Computed minimum direct gaps of selected crystals of three elements

Using VASP 6.6.1 at the rSCAN level, we calculated the minimum direct gaps of 9 crystals of three elements. The values are listed below. Structural relaxation was done beforehand, with PBE. The mean atomic mass needs no calculation, since it follows from the formula alone.

```
crystal  structure  mean atomic mass (u)  minimum direct gap (eV)
MgPbSe2       P3m1                  97.4                     1.87
BaAg2O2      P-3m1                  77.0                     0.37
CsCuCl2       Cmcm                  66.8                     2.28
Na2PbO2       C2/c                  57.0                     2.29
MgCd4O5        R3m                  55.4                     0.32
Sr2PdO3       Immm                  54.9                     0.81
ScInN2       P-3m1                  46.9                     1.56
LiCuCl2     P4/mmm                  35.3                     2.24
Sc2CO          R3m                  29.5                     1.36
```

Na2PbO2 has the largest minimum direct gap in the table, at 2.29 eV, whereas the smallest minimum direct gap belongs to MgCd4O5, at 0.32 eV. The mean atomic mass and the minimum direct gap do not appear to be related in any clear way for these crystals. The 5 crystals that contain oxygen have a mean minimum direct gap of 1.03 eV, compared with 1.99 eV for the others.